The data set covers 13 sheets that contain tin. For each of them the band gap and energy above the bulk were calculated in Quantum ESPRESSO with rVV10, and the results are listed in the table.

| crystal | form | band gap (eV) | energy above the bulk (J/m²) |
|---|---|---|---|
| SnPb3O4 | 2 layers | 1.504 | 0.5 |
| Ge3SnI8 | single layer | 1.843 | 0.3 |
| SnPbO2 | single layer | 2.254 | 0.5 |
| SnSb2Te2Se2 | 2 layers | 0.000 | 0.6 |
| TiSnSe4 | 2 layers | 0.000 | 0.4 |
| SnS | single layer | 1.499 | 0.6 |
| SnSb2Te4 | single layer | 0.625 | 0.4 |
| CuSnO2 | 2 layers | 0.000 | 0.4 |
| SnPb5O6 | 2 layers | 1.482 | 0.5 |
| GeSnBi4S8 | 2 layers | 0.636 | 0.4 |
| SnO | 2 layers | 2.066 | 0.4 |
| GeSnBi4Te8 | 2 layers | 0.553 | 0.4 |
| SiSnTe | single layer | 0.000 | 0.6 |

Splitting the table into the 3 crystals that contain lead and all others gives mean band gaps of 1.747 eV and 0.722 eV, respectively. The band gaps do not follow the energies above the bulk in any clear way across this set.